### Crystals that contain hydrogen: density and minimum direct gap

Calculations with PBE, performed in GPAW 26.7.0, provide the density and minimum direct gap of 7 crystals that contain hydrogen, which are shown in the table.

```json
[
  {"crystal": "CaMgHN", "structure": "I-4m2", "density (g/cm³)": 2.43, "minimum direct gap (eV)": 1.858},
  {"crystal": "BaSrLi2H6", "structure": "P4/mmm", "density (g/cm³)": 3.39, "minimum direct gap (eV)": 1.994},
  {"crystal": "BaReH9", "structure": "P6_3/mmc", "density (g/cm³)": 4.83, "minimum direct gap (eV)": 3.830},
  {"crystal": "CsAlH4", "structure": "Cmc2_1", "density (g/cm³)": 2.68, "minimum direct gap (eV)": 2.872},
  {"crystal": "RbHO", "structure": "P2_1/m", "density (g/cm³)": 3.09, "minimum direct gap (eV)": 3.034},
  {"crystal": "MoGeH2O6", "structure": "R-3", "density (g/cm³)": 5.38, "minimum direct gap (eV)": 1.717},
  {"crystal": "CaGaSiH", "structure": "P3m1", "density (g/cm³)": 3.29, "minimum direct gap (eV)": 1.320}
]
```

For the crystals listed, the density and the minimum direct gap appear to vary independently of each other. In this set, BaReH9 stands at the top in minimum direct gap, with 3.830 eV, and CaGaSiH at the bottom, with 1.320 eV.